For 8 crystals that contain titanium, the density of states near the Fermi level, maximum atomic spin moment and degree of spin polarisation near the Fermi level were computed with CP2K 2026.2 using PBE. The values are collected in the table below.

```
crystal,structure,DOS within 0.2 eV of the Fermi level (states/eV per atom),max. spin moment of an atom (μB),degree of spin polarisation (%)
TiCrPb2O6,P4/mmm,0.311,2.22,99.9
TiAl3N4,Pm,0.320,1.00,96.1
La2TiCoO6,Fm-3m,0.462,2.59,96.1
TiInAs2,P3m1,0.640,1.00,66.3
TiCo4W,F-43m,1.534,0.52,20.8
TiNbCoSi2,I-4m2,0.899,0.97,11.6
Ti2CrN3,P-3m1,0.464,2.50,11.4
TiFeAs,P-62m,0.526,1.57,0.0
```

- The highest density of states near the Fermi level in the table, 1.534 states/eV per atom, belongs to TiCo4W, whereas TiCrPb2O6 has the lowest, 0.311 states/eV per atom.
- Crystals with a higher density of states near the Fermi level tend to have a smaller maximum atomic spin moment.
- A comparison of La2TiCoO6 with TiCrPb2O6 runs the other way. With 0.462 states/eV per atom against 0.311 states/eV per atom, the density of states near the Fermi level of La2TiCoO6 is higher, while its maximum atomic spin moment, 2.59 μB against 2.22 μB, is larger.
- A mean density of states near the Fermi level of 0.965 states/eV per atom holds for the 3 crystals that contain cobalt, and one of 0.452 states/eV per atom for all other entries.